Computed values: mean nearest-neighbour distance, band gap and density of crystals that contain chlorine

Each row is one of 9 crystals that contain chlorine. The mean nearest-neighbour distance, band gap and density come from calculations with WC. The program was GPAW 26.7.0. WC usually gives band gaps that are smaller than those measured.

| crystal | structure | mean nearest-neighbour distance (Å) | band gap (eV) | density (g/cm³) |
|---|---|---|---|---|
| Cu2ICl | P-4m2 | 2.3969 | 0.67 | 5.324 |
| NaCdCl3 | cubic perovskite | 2.7730 | 1.73 | 2.988 |
| LiCdCl3 | cubic perovskite | 2.7646 | 1.75 | 2.815 |
| AgCl | rock salt | 2.7261 | 0.69 | 5.874 |
| LiCl | wurtzite | 2.3727 | 5.81 | 1.712 |
| Cd2BiCl | R3m | 2.7872 | 0.00 | 5.785 |
| LiCl | NiAs type | 2.5955 | 5.05 | 2.033 |
| AgCl | CsCl type | 2.8877 | 0.43 | 6.419 |
| K2MoCl6 | Fm-3m | 2.6107 | 0.00 | 2.746 |

The mean nearest-neighbour distance ranges from 2.3727 Å for LiCl (wurtzite) to 2.8877 Å for AgCl (CsCl type). Here mean nearest-neighbour distance and density mostly rise together. A larger mean nearest-neighbour distance usually comes with a higher density. NaCdCl3 and AgCl (rock salt) break the pattern. With 2.7730 Å against 2.7261 Å, NaCdCl3 has the larger mean nearest-neighbour distance. Its density of 2.988 g/cm³ is lower than the 5.874 g/cm³ of AgCl (rock salt). NaCdCl3 has a mean nearest-neighbour distance of 2.7730 Å, and Cd2BiCl one of 2.7872 Å. That is nearly the same. Yet the density is 2.988 g/cm³ for NaCdCl3 and 5.785 g/cm³ for Cd2BiCl.